## Crystals of space group C2/m that contain tin: densities of states near the Fermi level

Calculated densities of states near the Fermi level for 10 crystals of space group C2/m that contain tin. Method PBE, program CP2K 2026.2. Before the runs, all structures had been relaxed with PBEsol. Note on mean atomic mass: derived from the formula only.

```
crystal    DOS within 0.2 eV of the Fermi level (states/eV per atom)  mean atomic mass (u)
Na6ZnSn2                                                       0.121                  49.0
Sr2RuSnO6                                                      0.480                  49.1
Co2PtSnO4                                                      0.251                  62.0
RuSnPb2O6                                                      0.432                  73.0
Ni3Sn4                                                         0.400                  93.0
Ni3Sn2Sb2                                                      0.437                  93.9
InSn                                                           0.468                 116.8
WGeSn                                                          0.338                 125.1
PtSnTe4                                                        0.421                 137.4
In2Au3Sn                                                       0.291                 156.5
```

Mean atomic mass versus density of states near the Fermi level: no discernible pattern. Range of density of states near the Fermi level: from 0.121 states/eV per atom for Na6ZnSn2 to 0.480 states/eV per atom for Sr2RuSnO6.

Whether every crystal listed here can be synthesized is not settled by calculations of this kind, and some are known only on paper.